**Table of change in volume per atom and distance to the site's neighbours for point defects in crystals that contain aluminium**

The change in volume per atom and distance to the site's neighbours shown here for 16 point defects in crystals that contain aluminium come from SevenNet-l3i5 calculations run in SevenNet.

```
crystal,crystal structure,defect,change in volume (%),mean distance to neighbours (Å)
Zn3Al2SnO8,Cm,"Pb-doped, cell of 28 atoms",6.961,2.23
Al2Ga2AsN3,P3m1,"Hg-doped, cell of 32 atoms",4.604,2.24
Al4In3As2P5,Cm,"Sb-doped, cell of 28 atoms",1.551,2.72
Al4SbP3,R3m,"Ge-doped, cell of 32 atoms",1.407,2.48
Zn2AlCuTe4,I-42m,"Sn-doped, cell of 40 atoms",1.170,2.87
V3Al3N8,R3,6.25% C,1.006,1.85
Al8Cu3Ru,C222,"Li-doped, cell of 36 atoms",0.770,2.62
Al3InN4,P-43m,"Cd-doped, cell of 32 atoms",0.756,2.20
AlGaAsN,P3m1,25% Ge,0.729,1.88
Al2Cu,I4/mcm,6.25% V,0.653,2.55
AlInO3,R3c,"W-doped, cell of 40 atoms",0.383,2.17
MnAlCo2,Heusler,6.25% Ni,0.322,2.51
AlInSbAs,R3m,"Ge-doped, cell of 28 atoms",0.295,2.67
AlInP2,P-4m2,"Si-doped, cell of 32 atoms",-0.655,2.32
AlGa3P2N2,Cmm2,16.7% Zn,-0.766,2.22
AlIn2Sb3,I-4m2,25% Ge,-2.386,2.73
```

For this set of crystals, change in volume per atom and distance to the site's neighbours vary without any clear connection. Change in volume per atom ranges from -2.386 % for AlIn2Sb3 with 25% Ge to 6.961 % for Pb-doped Zn3Al2SnO8.